For 14 gallium vacancies, the outward shift of the neighbours, maximum gap near the Fermi level and maximum shift of a host atom given here were computed at the PBEsol level using Quantum ESPRESSO 7.5.

| crystal | crystal structure | defect | mean outward shift of neighbours (Å) | max. gap near the Fermi level (eV) | max. shift of a host atom (Å) |
|---|---|---|---|---|---|
| Ga5InN6 | P3m1 | Ga vacancy (site 2 of 5), cell of 35 atoms | 0.288 | 1.1 | 0.320 |
| GaAgO2 | R-3m | Ga vacancy, cell of 27 atoms | 0.192 | 1.1 | 0.193 |
| GaN | zinc blende | Ga vacancy, cell of 31 atoms | 0.182 | 1.3 | 0.182 |
| Al2Ga3N5 | Cm | Ga vacancy (site 1 of 3), cell of 29 atoms | 0.178 | 1.8 | 0.194 |
| GaAlN2 | P-4m2 | Ga vacancy, cell of 31 atoms | 0.170 | 2.1 | 0.170 |
| Ga2O3 | R-3c | Ga vacancy, cell of 39 atoms | 0.157 | 2.6 | 0.258 |
| Al3GaO6 | R3 | Ga vacancy, cell of 39 atoms | 0.128 | 4.6 | 0.219 |
| GaCuO2 | P6_3/mmc | Ga vacancy, cell of 31 atoms | 0.119 | 1.1 | 0.152 |
| ScGa2InO6 | P-3m1 | Ga vacancy, cell of 29 atoms | 0.118 | 2.1 | 0.212 |
| GaAlP2 | R3m | Ga vacancy, +4.5% biaxial strain in the (0001) plane, cell of 27 atoms | 0.100 | 0.9 | 0.182 |
| SrLaGaO4 | I4mm | Ga vacancy, cell of 34 atoms | 0.083 | 3.0 | 0.225 |
| LaGaO3 | R-3c | Ga vacancy, cell of 29 atoms | 0.048 | 3.8 | 0.231 |
| Ga4As3P | Cm | Ga vacancy (site 2 of 4), cell of 31 atoms | −0.221 | 0.5 | 0.244 |
| GaAs | wurtzite | Ga vacancy, cell of 35 atoms | −0.234 | 0.4 | 0.340 |

No clear relation between the outward shift of the neighbours and the maximum gap near the Fermi level is apparent in this table.